A table of transverse speed of sound, shear modulus and minimum optical phonon frequency for crystals that contain selenium

Here we have 11 crystals that contain selenium, and for each one the table lists the transverse speed of sound, shear modulus and minimum optical phonon frequency, all calculated with PET-OMAD-S in UPET.

\begin{tabular}{lrrrr}
\hline
crystal & structure & transverse speed of sound (km/s) & shear modulus (GPa) & min. optical phonon at Γ (cm⁻¹) \\
\hline
La2ZnNiSe6 & R-3 & 1.6 & 18.1 & 52 \\
CdPb3Se3S & R3m & 1.6 & 20.9 & 39 \\
Zn3Hg3TeSe2S3 & P31m & 1.7 & 19.2 & 32 \\
LiIn3As2Se2 & P-4m2 & 1.9 & 18.3 & 40 \\
As2Se5 & Fdd2 & 1.2 & 6.1 & 22 \\
Zn3CdSe3S & R3m & 2.2 & 24.7 & 56 \\
Ag2HgSnSe3S & Cm & 1.4 & 13.2 & 23 \\
Te2Se7 & P1 & 2.0 & 22.4 & 64 \\
Li3BiSe4 & Cmmm & 2.1 & 23.8 & 50 \\
RbInSe2 & R-3m & 1.8 & 17.7 & 64 \\
Cd5Te4Se & R3m & 1.5 & 13.8 & 21 \\
\hline
\end{tabular}

Nothing in the table has a transverse speed of sound above that of Zn3CdSe3S, 2.2 km/s, or below that of As2Se5, 1.2 km/s. Most of the time, the crystal with the higher shear modulus is also the one with the higher transverse speed of sound. Not every pair fits. With 20.9 GPa, CdPb3Se3S has a higher shear modulus than RbInSe2 (17.7 GPa), and still its transverse speed of sound of 1.6 km/s is lower than that of RbInSe2, 1.8 km/s.

These are calculations, so they do not show whether every crystal here can be made. A few exist only on paper.